Computed band gap, volume per atom and density for crystals of 5 elements

Using PBE in the unnamed code, we calculated the band gap, volume per atom and density of 13 crystals of 5 elements, and the results are collected in the table below. Unlike the other columns, the mean atomic mass was not calculated but simply read off the chemical formula.

\begin{tabular}{lrrrrr}
\hline
crystal & structure & band gap (eV) & volume per atom (Å³) & density (g/cm³) & mean atomic mass (u) \\
\hline
Pb4TeSeSO & P2/m & 0.00 & 28.157 & 7.987 & 135.43 \\
Cd3Hg3TeSe2S3 & P31m & 0.00 & 29.242 & 6.250 & 110.06 \\
Cs4NbBiBr9Cl3 & Cm & 0.50 & 40.693 & 3.761 & 92.17 \\
Cd4Sn2TeSeS4 & Amm2 & 0.00 & 24.537 & 5.763 & 85.16 \\
AlIn5SbAs3N2 & P1 & 0.00 & 24.120 & 5.597 & 81.30 \\
Ba3Ca3AlBiO2 & P-4m2 & 0.00 & 28.001 & 4.745 & 80.02 \\
Cs4NbBiBr4Cl8 & C2/m & 0.53 & 38.978 & 3.400 & 79.82 \\
Li4Mg2ZnCdAg8 & P2/m & 0.00 & 17.179 & 6.749 & 69.82 \\
Mg2Zn2Cd2Se5S & P3m1 & 1.03 & 26.096 & 4.407 & 69.26 \\
AlGaIn3P3N2 & Cm & 0.00 & 19.389 & 4.814 & 56.21 \\
CoNiPdIrSi8 & R3m & 0.00 & 14.475 & 6.127 & 53.41 \\
YNbBe2SiGe & P3m1 & 0.00 & 15.313 & 5.432 & 50.09 \\
HfNbSiGeO8 & Cm & 0.00 & 11.924 & 5.804 & 41.68 \\
\hline
\end{tabular}

As a loose trend, the band gap is smaller in those crystals whose density is higher. The comparison of Mg2Zn2Cd2Se5S with Cs4NbBiBr9Cl3 goes against the trend. With 4.407 g/cm³ to 3.761 g/cm³, Mg2Zn2Cd2Se5S has the higher density, but with 1.03 eV to 0.50 eV, its band gap is the larger of the two. Of all the crystals here, Pb4TeSeSO has the highest density, at 7.987 g/cm³, and Cs4NbBiBr4Cl8 the lowest density, at 3.400 g/cm³. The 3 crystals that contain bismuth have a mean density of 3.969 g/cm³, against 5.893 g/cm³ for the rest. Band gaps calculated with PBE are usually smaller than measured ones.